### Calculated formation energy, mean nearest-neighbour distance and effective hole mass of crystals that contain magnesium

The following table gives the formation energy, mean nearest-neighbour distance and effective hole mass of 7 crystals that contain magnesium, as calculated with rev-vdW-DF2 in VASP.

<table>
<tr><th>crystal</th><th>structure</th><th>formation energy (eV/atom)</th><th>mean nearest-neighbour distance (Å)</th><th>hole mass (mₑ)</th></tr>
<tr><td>MgGeO2</td><td>Amm2</td><td>-1.85</td><td>2.001</td><td>0.54</td></tr>
<tr><td>MgSnO2</td><td>Pm</td><td>-1.92</td><td>2.020</td><td>0.83</td></tr>
<tr><td>Mg2CdGeO4</td><td>P4mm</td><td>-1.71</td><td>2.065</td><td>1.35</td></tr>
<tr><td>MgGe2Sn3O6</td><td>P4mm</td><td>-1.52</td><td>2.124</td><td>1.40</td></tr>
<tr><td>MgGe2SnO4</td><td>Cm</td><td>-1.55</td><td>1.973</td><td>1.57</td></tr>
<tr><td>MgPb2O3</td><td>P4mm</td><td>-1.62</td><td>2.183</td><td>1.83</td></tr>
<tr><td>MgSn7O8</td><td>R3m</td><td>-1.44</td><td>2.177</td><td>1.99</td></tr>
</table>

The largest effective hole mass in the table was found for MgSn7O8 (1.99 mₑ), the smallest for MgGeO2 (0.54 mₑ). A tendency was apparent for the formation energy to be higher in crystals whose effective hole mass was larger. This did not hold for MgPb2O3 and MgGe2Sn3O6. The effective hole mass of MgPb2O3, 1.83 mₑ, exceeded that of MgGe2Sn3O6, 1.40 mₑ, but the formation energy of MgPb2O3 was lower, at -1.62 eV/atom against -1.52 eV/atom.